Each row is one of 11 films that contain gallium, with its calculated band gap, ionisation energy and electron affinity. The method was r2SCAN, and the program was GPAW 26.7.0. The structures were relaxed beforehand with PBEsol.

```
crystal	crystal structure	film	band gap (eV)	ionisation energy (eV)	electron affinity (eV)
Al2GaP3(100)	Imm2	3.9 Å	2.482	6.154	3.67
Al4GaAs5(100)	Imm2	4.0 Å	2.191	5.820	3.63
NaLiGa2Te4(100)	I-4	16.9 Å	1.768	5.546	3.78
GaP(110)	zinc blende	9.6 Å	1.222	5.596	4.37
Ga2AsP(11-20)	R3m	7.8 Å	1.379	5.427	4.05
AlGaAsN(11-20)	P3m1	3.6 Å	2.643	5.739	3.10
Ga3AlN4(010)	Cm	4.7 Å	1.921	5.765	3.84
AlGaCu2O4(10-10)	P-3m1	7.6 Å	1.157	4.915	3.76
AlGaS3(100)	C2/m	15.1 Å	1.361	6.631	5.27
GaIn2P3(100)	I-4m2	4.0 Å	1.815	5.546	3.73
Ga2AsCl(100)	Pmn2_1	4.0 Å	1.487	5.458	3.97
```

No crystal in the table exceeds AlGaAsN(11-20) in band gap, at 2.643 eV. None falls below AlGaCu2O4(10-10), at 1.157 eV. Where the band gap is larger, the electron affinity is mostly smaller. Exceptions exist. Take Ga2AsP(11-20): its band gap, 1.379 eV, is larger than that of AlGaCu2O4(10-10), 1.157 eV. Yet its electron affinity, 4.05 eV, is larger than that of AlGaCu2O4(10-10), 3.76 eV.